**Calculated effective hole mass and band gap of crystals that contain boron**

The entries in the table are the effective hole mass and band gap of 17 crystals that contain boron, computed with mBJ in VASP. The geometries entering these calculations come from an earlier relaxation with PBE.

| crystal | structure | hole mass (mₑ) | band gap (eV) |
|---|---|---|---|
| B2TeS2 | I4_1md | 1.0 | 2.4 |
| AlB2N3 | Imm2 | 0.8 | 4.5 |
| LiBS2 | R3m | 0.9 | 1.7 |
| AlBPN | P3m1 | 0.4 | 2.3 |
| AlBAsN | P3m1 | 0.3 | 1.1 |
| Cs4Ga3BSe12 | P1 | 2.8 | 2.4 |
| RbMg2BO3F2 | R32 | 4.9 | 8.3 |
| Cs2GaBSe6 | P2_1 | 2.2 | 2.5 |
| GaInBN3 | P3m1 | 0.6 | 1.6 |
| B6AsP2N3 | P31m | 0.4 | 1.2 |
| BN | wurtzite | 0.7 | 6.7 |
| Al6GaBP8 | P-42m | 0.4 | 2.1 |
| RbZn2BO3F2 | R32 | 2.7 | 6.4 |
| RbCd2BO3F2 | R32 | 2.9 | 5.3 |
| LaBO3 | P2_1/m | 1.7 | 4.3 |
| B6As2PN3 | P31m | 0.3 | 0.7 |
| RbBe2BO3F2 | R32 | 3.6 | 9.8 |

The band gap and the effective hole mass go roughly hand in hand: a larger band gap usually comes with a larger effective hole mass. BN and Cs4Ga3BSe12 show that the rule can fail. The band gap is larger for BN (6.7 eV) than for Cs4Ga3BSe12 (2.4 eV), whereas the effective hole mass is smaller for BN (0.7 mₑ) than for Cs4Ga3BSe12 (2.8 mₑ). The 4 crystals that contain fluorine have a mean effective hole mass of 3.5 mₑ, compared with 1.0 mₑ for the rest.